The table below lists the calculated volume per atom and density of 14 crystals of space group R3m. All values were obtained with PET-MAD-S 1.6 in UPET.

| crystal | volume per atom (Å³) | density (g/cm³) |
|---|---|---|
| In4SbAsP2 | 28.49 | 5.2 |
| Zn3Be2Te3Se2 | 23.87 | 5.3 |
| Ta2Si3Ge3C2 | 16.59 | 6.9 |
| Zn5Cd2Se7 | 24.40 | 5.4 |
| AlBAs2 | 18.24 | 4.3 |
| B4P3N | 10.30 | 3.0 |
| Si4Ge | 20.63 | 3.0 |
| NiAgAsCl | 18.13 | 6.3 |
| GaIn6Sb2As5 | 29.40 | 5.6 |
| Cd2SnPb2S5 | 23.56 | 6.5 |
| ZrGeSn3C3 | 18.90 | 6.1 |
| Si3Ge | 20.76 | 3.1 |
| CsKPt4Se6 | 27.57 | 7.2 |
| Al4Ga3As7 | 22.87 | 4.4 |

No clear connection between the density and the volume per atom can be seen in these data. The density of a crystal follows from two quantities: the mean atomic mass and the volume per atom. Dividing the first, in u, by the second, in Å³, and multiplying by 1.6605 yields g/cm³. Averaged over the 3 crystals that contain selenium, the volume per atom is 25.28 Å³. For the remaining crystals the average is 20.72 Å³.